### Computed change in volume per atom and distance to the site's neighbours for point defects in crystals that contain gallium

For 11 point defects in crystals that contain gallium, the change in volume per atom and distance to the site's neighbours were calculated with PBE+D3(BJ) using GPAW 26.7.0, and the results are given in the table.

| crystal | crystal structure | defect | change in volume (%) | mean distance to neighbours (Å) |
|---|---|---|---|---|
| Ga4Te2SeS | P3m1 | 25% Hg | 3.2 | 2.54 |
| Ga4Te3Se | P3m1 | Bi-doped, cell of 32 atoms | 1.1 | 2.70 |
| GaInSeS | P3m1 | Cl-doped, cell of 32 atoms | 0.5 | 2.72 |
| Al3Ga5Se8 | P3m1 | Sn-doped, cell of 48 atoms | 0.5 | 2.70 |
| Ga3InSe4 | P3m1 | Cl-doped, cell of 32 atoms | 0.4 | 2.61 |
| Ga3InTe4 | P3m1 | Sn-doped, cell of 32 atoms | 0.0 | 2.83 |
| Ga2TeS | P-6m2 | 6.25% Zn, +1.5% biaxial strain in the (0001) plane | -0.5 | 2.56 |
| Ga3InTe2S2 | P3m1 | Sb-doped, cell of 32 atoms | -0.7 | 2.67 |
| Ga2TeSe | P-6m2 | 25% I | -0.9 | 2.94 |
| Ga2In2TeSe3 | P3m1 | Hg-doped, cell of 32 atoms | -0.9 | 2.66 |
| GaIn3Te2Se2 | P3m1 | As-doped, cell of 32 atoms | -2.2 | 2.48 |

The change in volume per atom is largest for Ga4Te2SeS with 25% Hg (3.2 %) and smallest for As-doped GaIn3Te2Se2 (-2.2 %). A clear correlation between distance to the site's neighbours and change in volume per atom is not found in the present data.